The table lists the work function, mean nearest-neighbour distance and surface energy of 16 films with (0001) faces, calculated with r2SCAN in the unnamed plane-wave code.

| crystal | crystal structure | film | work function (eV) | mean nearest-neighbour distance (Å) | surface energy (J/m²) |
|---|---|---|---|---|---|
| Ti2O3(0001) | R-3c | 9.2 Å | 3.406 | 1.941 | 1.84 |
| Ni(0001) | R-3m | 12.0 Å | 4.872 | 2.446 | 2.01 |
| Al4CoIr2(0001) | R-3m | 13.3 Å | 4.513 | 2.484 | 1.62 |
| InNi3(0001) | P6_3/mmc | 6.2 Å | 4.660 | 2.514 | 1.59 |
| HfNi3(0001) | R-3m | 12.7 Å | 4.597 | 2.527 | 2.38 |
| MoSiSn(0001) | P3_212 | 11.7 Å | 4.218 | 2.587 | 1.27 |
| Ru3Mo(0001) | P6_3/mmc | 10.7 Å | 4.612 | 2.588 | 2.54 |
| Os(0001) | hcp | 13.0 Å | 5.383 | 2.625 | 3.18 |
| Pt2Sn3(0001) | P6_3/mmc | 13.0 Å | 3.958 | 2.729 | 0.83 |
| Ti4Al3(0001) | P6_3/m | 4.5 Å | 4.372 | 2.768 | 1.88 |
| Ti3Ga(0001) | P6_3/mmc | 11.5 Å | 4.142 | 2.779 | 2.11 |
| BaMo3Te3(0001) | P6_3/m | 11.4 Å | 3.275 | 2.817 | 0.76 |
| Ag(0001) | P6_3/mmc | 4.7 Å | 4.543 | 2.883 | 0.91 |
| ThCd3(0001) | P6_3/mmc | 4.9 Å | 3.913 | 3.065 | 0.96 |
| Mg3Sn(0001) | P6_3/mmc | 5.2 Å | 3.853 | 3.133 | 0.57 |
| Na3Bi(0001) | P6_3/mmc | 8.4 Å | 3.902 | 3.280 | 0.38 |

Most crystals with a larger work function also have a higher surface energy, with some exceptions. Compare InNi3(0001) and Ti3Ga(0001). With 4.660 eV, the work function of InNi3(0001) is larger than the 4.142 eV of Ti3Ga(0001), yet its surface energy, 1.59 J/m², is lower than 2.11 J/m². The 3 crystals that contain tin have a mean surface energy of 0.89 J/m², the others one of 1.70 J/m².